### Formation energy and lattice parameter a of crystals of space group Fm-3m

This page collects the calculated formation energy and lattice parameter a of 13 crystals of space group Fm-3m, obtained with HSE06 in the unnamed code.

```
crystal    formation energy (eV/atom)  a (Å)
Ca2AlRuO6                       -2.37  7.557
SrGeF6                          -3.21  8.426
KBaTa2O6                        -2.86  8.070
Ba2TaGaO6                       -2.83  8.048
Ni6Cu2C                          0.11  7.189
Ba2TaAlO6                       -3.11  7.956
Ba2TaInO6                       -2.77  8.290
Sr2ZrPdO6                       -2.43  8.012
Cu7Au                           -0.02  7.424
CaZrF6                          -4.03  8.547
BaSrGe2O6                       -2.19  7.703
Cu7Si                           -0.04  7.256
TiRh7                           -0.40  7.578
```

On the whole, the lattice parameter a is smaller where the formation energy is higher. Not all crystals follow this. Ba2TaInO6 has a higher formation energy than Ba2TaAlO6 (-2.77 eV/atom against -3.11 eV/atom) but a larger lattice parameter a (8.290 Å against 7.956 Å). With one element replaced by the next in its group, the lattice parameter a goes up each time: Ba2TaAlO6 7.956 Å, Ba2TaGaO6 8.048 Å, Ba2TaInO6 8.290 Å.